Take 11 crystals of space group Fm-3m that contain ruthenium. Their density and lattice parameter a, as listed below, were obtained from PET-OMat-S calculations in UPET 0.3.1. The mean atomic mass needs no calculation of this kind. You can read it off the formula.

| crystal | density (g/cm³) | mean atomic mass (u) | a (Å) |
|---|---|---|---|
| BaSrRu2O6 | 6.723 | 52.31 | 8.0247 |
| Ru3Si | 10.073 | 82.82 | 6.0226 |
| Y2AlRuO6 | 6.009 | 40.19 | 7.6300 |
| Ba2TaRuO6 | 7.928 | 65.27 | 8.1772 |
| La2TiRuO6 | 7.000 | 52.28 | 7.9160 |
| GaRu3 | 10.910 | 93.23 | 6.1007 |
| Sr2RuBiO6 | 6.438 | 58.13 | 8.4331 |
| Cu3Ru | 9.663 | 72.93 | 5.8530 |
| SrRu2PbO6 | 7.804 | 59.30 | 7.9617 |
| AlRu3 | 9.735 | 82.55 | 6.0848 |
| AlRuBi2O6 | 9.120 | 64.20 | 7.7616 |

The lattice parameter a and the density tend to go opposite ways. A larger lattice parameter a usually comes with a lower density. There can be exceptions. Compare Ba2TaRuO6 with Y2AlRuO6. The lattice parameter a is 8.1772 Å for Ba2TaRuO6 and 7.6300 Å for Y2AlRuO6. The density is 7.928 g/cm³ for Ba2TaRuO6 and 6.009 g/cm³ for Y2AlRuO6. So here the trend breaks, since the density of Ba2TaRuO6 is higher. Here is another exception. GaRu3 has the larger lattice parameter a, 6.1007 Å against 5.8530 Å for Cu3Ru. Still, its density is higher: 10.910 g/cm³ against 9.663 g/cm³. A word of caution. Some of these crystals exist only on paper. Calculations of this kind cannot tell whether they can be made.